The formation energy and lattice parameter a of 8 crystals of space group P-62m that contain palladium were calculated with r2SCAN, using VASP 6.6.1, and are given in the table.

\begin{tabular}{lrr}
\hline
crystal & formation energy (eV/atom) & a (Å) \\
\hline
Pd3Pt3Si2Ge & -0.639 & 6.4470 \\
NiPdGe & -0.294 & 6.7963 \\
Pd2Ge & -0.527 & 6.6897 \\
NiPdSi & -0.614 & 6.0793 \\
Pd2As & -0.368 & 6.6830 \\
Pd6Si2Ge & -0.610 & 6.5333 \\
YAlPd & -0.918 & 7.3269 \\
GaPd2 & -0.599 & 7.0973 \\
\hline
\end{tabular}

Lattice parameter a is largest for YAlPd (7.3269 Å) and smallest for NiPdSi (6.0793 Å). Formation energy and lattice parameter a are not clearly related here.